In this exercise we look at 13 crystals that contain cadmium. Their band gaps were calculated with mBJ, using VASP, and are listed in the table. The crystal structures were relaxed beforehand with PBEsol, a different method from the one used for these values. The mean atomic mass follows from the chemical formula alone and did not need any calculation.

\begin{tabular}{lrrr}
\hline
crystal & structure & mean atomic mass (u) & band gap (eV) \\
\hline
Mg2ZnCdO4 & Cm & 36.3 & 2.65 \\
ZnCd3Se2S2 & P3m1 & 78.1 & 2.12 \\
Cd4TeS3 & Cm & 84.2 & 1.73 \\
ZrCdO3 & R3c & 50.3 & 4.63 \\
KCdSb & P4/nmm & 91.1 & 0.43 \\
MgCdTe2 & P-4m2 & 98.0 & 2.51 \\
Mg2CdSnO4 & I4mm & 43.0 & 1.81 \\
MnCdCu4Si2Se8 & Pm & 69.3 & 1.10 \\
MgCdO2 & P-4m2 & 42.2 & 2.85 \\
CdSiO3 & C2/m & 37.7 & 3.67 \\
ZnCdO2 & P-4m2 & 52.4 & 1.69 \\
Cd2PI & R3m & 95.7 & 0.94 \\
HgCdSe2 & R3m & 117.7 & 0.78 \\
\hline
\end{tabular}

Of all the crystals listed, ZrCdO3 has the largest band gap (4.63 eV) and KCdSb the smallest (0.43 eV). On the whole, the mean atomic mass is lower where the band gap is larger. The tendency does not hold for MgCdTe2 and MnCdCu4Si2Se8: MgCdTe2 has the larger band gap, 2.51 eV against 1.10 eV, but a higher mean atomic mass, 98.0 u against 69.3 u. A mean band gap of 2.88 eV is found for the 6 crystals that contain oxygen, and one of 1.37 eV for the others.